The following table contains calculated values of Fermi velocities for 14 crystals that contain oxygen. The calculations were carried out in CP2K with PBE. The structures were not relaxed in these calculations. They had already been relaxed with LDA. The mean atomic mass is not calculated in the same way as the other columns. It is obtained from the formula alone.

\begin{tabular}{lrr}
\hline
crystal & mean atomic mass (u) & mean Fermi velocity (×10⁵ m/s) \\
\hline
Fe2SeO (I-4m2) & 51.66 & 1.5 \\
Mn2SeO (I-4m2) & 51.21 & 1.7 \\
Cr2CO (R-3m) & 33.00 & 1.9 \\
Fe2CO (R-3m) & 34.92 & 1.9 \\
Cr2SeO (P-4m2) & 49.74 & 2.1 \\
CsTiSeO (Pmm2) & 68.94 & 2.2 \\
CuO (P4\_2/mmc) & 39.77 & 3.0 \\
FeO (rock salt) & 35.92 & 3.4 \\
Mn2CO (R-3m) & 34.47 & 3.7 \\
V2CO (R-3m) & 32.47 & 4.2 \\
VO (rock salt) & 33.47 & 4.6 \\
LiInTeO (Pmm2) & 66.34 & 4.6 \\
Cu2SeO (C2) & 55.52 & 4.8 \\
CoPdO2 (R-3m) & 49.34 & 5.4 \\
\hline
\end{tabular}

The Fermi velocity does not follow the mean atomic mass in any clear way for the crystals listed here. For CoPdO2, the Fermi velocity is highest in the table, at 5.4 ×10⁵ m/s. For Fe2SeO, it is lowest, at 1.5 ×10⁵ m/s.